Minimum optical phonon frequency, maximum zone-centre phonon frequency without LO shift and elastic constant C13 for a set of crystals of space group P-4m2 that contain palladium

For 10 crystals of space group P-4m2 that contain palladium, the minimum optical phonon frequency, maximum zone-centre phonon frequency without LO shift and elastic constant C13 were calculated in SevenNet at the SevenNet-l3i5 level and are listed below. Mean atomic masses were derived from the formulas, not obtained from the calculations.

<table>
<tr><th>crystal</th><th>min. optical phonon at Γ (cm⁻¹)</th><th>max. phonon at Γ, no LO shift (cm⁻¹)</th><th>mean atomic mass (u)</th><th>C13 (GPa)</th></tr>
<tr><td>CoNi3PdPt3</td><td>90.5</td><td>265.52</td><td>115.8</td><td>215</td></tr>
<tr><td>Fe3Pd3Pt2</td><td>62.1</td><td>212.71</td><td>109.6</td><td>106</td></tr>
<tr><td>Mn2AgPdAs2</td><td>34.5</td><td>241.33</td><td>79.0</td><td>59</td></tr>
<tr><td>FeCoNi3Pd3</td><td>77.5</td><td>241.48</td><td>76.3</td><td>109</td></tr>
<tr><td>MnCoNi3Pd3</td><td>93.0</td><td>261.59</td><td>76.2</td><td>154</td></tr>
<tr><td>MnFeNi3Pd3</td><td>54.3</td><td>276.95</td><td>75.8</td><td>130</td></tr>
<tr><td>VFeNi3Pd3</td><td>68.7</td><td>253.09</td><td>75.3</td><td>130</td></tr>
<tr><td>TiFeNi3Pd3</td><td>86.7</td><td>245.27</td><td>74.9</td><td>151</td></tr>
<tr><td>NiPd2SiGe2</td><td>42.4</td><td>326.99</td><td>74.1</td><td>141</td></tr>
<tr><td>Mg3Ni8Pd</td><td>79.8</td><td>345.84</td><td>54.1</td><td>110</td></tr>
</table>

The highest elastic constant C13 in the table belongs to CoNi3PdPt3 (215 GPa), the lowest to Mn2AgPdAs2 (59 GPa). Where minimum optical phonon frequency is higher, elastic constant C13 is usually higher too. Against the tendency, FeCoNi3Pd3 shows a higher minimum optical phonon frequency than NiPd2SiGe2 (77.5 cm⁻¹ vs. 42.4 cm⁻¹), while its elastic constant C13 is lower (109 GPa vs. 141 GPa). Splitting the table, the 3 crystals that contain cobalt average 159 GPa in elastic constant C13, while the remaining ones average 118 GPa. Whether every crystal listed here can actually be made is not something these calculations establish. Some of them exist only on paper.